# Calculated density and volume per atom of crystals of four elements

For 11 crystals of four elements, the density and volume per atom were obtained from PBE calculations in GPAW 26.7.0 and are collected in the following table. The mean atomic mass was obtained from the formula and not from the calculations.

\begin{tabular}{lrrr}
\hline
crystal & mean atomic mass (u) & density (g/cm³) & volume per atom (Å³) \\
\hline
Li3AuB4C4 (P2/m) & 25.8 & 4.933 & 8.7 \\
ZrHfTi2O8 (I-4) & 41.1 & 6.258 & 10.9 \\
NbMoCN (P4/mmm) & 53.7 & 8.421 & 10.6 \\
CsRbCd2F6 (Fm-3m) & 55.7 & 5.016 & 18.4 \\
Sr2PtS2O2 (Imm2) & 66.6 & 5.758 & 19.2 \\
ScTaGa2Si2 (C2) & 70.3 & 7.004 & 16.7 \\
Co3Ni3WMo (P-6m2) & 79.1 & 11.200 & 11.7 \\
Zr3HfNb2Zn6 (Cmm2) & 85.9 & 8.015 & 17.8 \\
ZnCdBi4S8 (I-4) & 90.7 & 5.617 & 26.8 \\
LaScCo2Te2 (P-4m2) & 92.8 & 7.290 & 21.1 \\
InB2Bi2As (Cm) & 104.9 & 7.631 & 22.8 \\
\hline
\end{tabular}

On the whole, crystals with a larger volume per atom are found to have a higher mean atomic mass. Contrary to this tendency, CsRbCd2F6 has a larger volume per atom than Co3Ni3WMo (18.4 Å³ against 11.7 Å³), while its mean atomic mass is lower (55.7 u against 79.1 u). Likewise, Sr2PtS2O2 has a larger volume per atom than Zr3HfNb2Zn6 (19.2 Å³ and 17.8 Å³, respectively), yet the mean atomic mass of Sr2PtS2O2 is lower (66.6 u compared with 85.9 u).

These calculations do not reveal whether each of the crystals can be produced. Several of them have so far been described only on paper.